The mean nearest-neighbour distance and degree of spin polarisation near the Fermi level were calculated for 7 crystals that contain iron. The method is LDA. The program is Quantum ESPRESSO.

| crystal | structure | mean nearest-neighbour distance (Å) | degree of spin polarisation (%) |
|---|---|---|---|
| FeB | Pnma | 1.939 | 78.7 |
| SrFeO2 | P4/mmm | 2.047 | 52.0 |
| BaFeO3 | cubic perovskite | 2.088 | 24.9 |
| Fe2Co | Cmmm | 2.396 | 16.3 |
| Fe3CoNiPd | Amm2 | 2.450 | 27.5 |
| Fe2CoNi2Pd3 | Pmmm | 2.504 | 54.7 |
| Fe2NiPdPt2 | Cm | 2.585 | 48.2 |

The degree of spin polarisation near the Fermi level varies without a clear pattern as the mean nearest-neighbour distance changes. Among the crystals, 3 contain cobalt. On average, their degree of spin polarisation near the Fermi level is 32.8 %. The remaining crystals average 51.0 %.